The electron affinity, ionisation energy and band gap below were calculated for 13 films that contain antimony with LDA, using VASP.

```
crystal           crystal structure                     film  electron affinity (eV)  ionisation energy (eV)  band gap (eV)
Ga3SbAs2(10-10)                   –  10 Å, Sb at the surface                   4.139                    4.29           0.15
GaInSbAs(11-20)                P3m1                    6.4 Å                   4.823                    5.10           0.28
Bi3SbTe5Se(010)                  Cm                    8.6 Å                   4.500                    4.80           0.30
Ga3Sb2As(100)                 I-4m2                    8.4 Å                   4.350                    4.74           0.39
InSb(10-10)                wurtzite                    7.9 Å                   4.127                    4.75           0.63
Ga4BiSbP2(11-20)                  –   8 Å, Bi at the surface                   4.036                    4.77           0.74
Ga2SbP(11-20)                     –   8 Å, Sb at the surface                   4.263                    5.04           0.78
GaInSb2(11-20)                 P3m1                    8.8 Å                   4.077                    4.96           0.88
GaBSbAs(11-20)                  R3m                    3.8 Å                   4.303                    5.35           1.05
AlIn2Sb3(11-20)                P3m1                    4.5 Å                   3.937                    5.08           1.14
Sb4Te3Se3(010)                   Cm                    4.1 Å                   3.813                    5.00           1.19
Al2InSb3(11-20)                P3m1                    4.4 Å                   3.941                    5.21           1.27
Ga3SbAsP(11-20)                P3m1                    4.0 Å                   3.947                    5.36           1.41
```

In most cases, a crystal with a larger band gap has a smaller electron affinity. Ga3Sb2As(100) goes against this: its band gap is larger than that of Ga3SbAs2(10-10) (0.39 eV against 0.15 eV), yet its electron affinity is larger (4.350 eV against 4.139 eV). Likewise, GaBSbAs(11-20) has a larger band gap than InSb(10-10) (1.05 eV against 0.63 eV), yet its electron affinity is larger, at 4.303 eV against 4.127 eV.